# Calculated mean nearest-neighbour distance and net spin moment per atom of crystals that contain manganese

The table below summarises the mean nearest-neighbour distance and net spin moment per atom of 12 crystals that contain manganese. All values were obtained from AM05 calculations performed in SIESTA.

```
crystal	structure	mean nearest-neighbour distance (Å)	net moment per atom (μB)
MnAu	CsCl type	2.72	0.0
CaMnSeS	R3m	2.68	1.2
MnZnSeS	R3m	2.56	1.2
MnZnSe2	P3m1	2.49	1.2
RbMnF3	cubic perovskite	2.29	0.0
MnS2	Pa-3	2.26	0.3
MnCrP8	C2	2.22	0.1
MnF2	rutile	2.11	1.7
Mn3FeF8	P2/m	2.06	0.1
Mn3GaN	Pm-3m	2.02	0.6
MnPbO4	Cmmm	1.94	0.5
Mn2P2O7	C2/m	1.65	0.9
```

The mean net spin moment per atom is 1.2 μB for the 3 crystals that contain selenium and 0.5 μB for all others. The data provide no clear evidence of a correlation between the net spin moment per atom and the mean nearest-neighbour distance.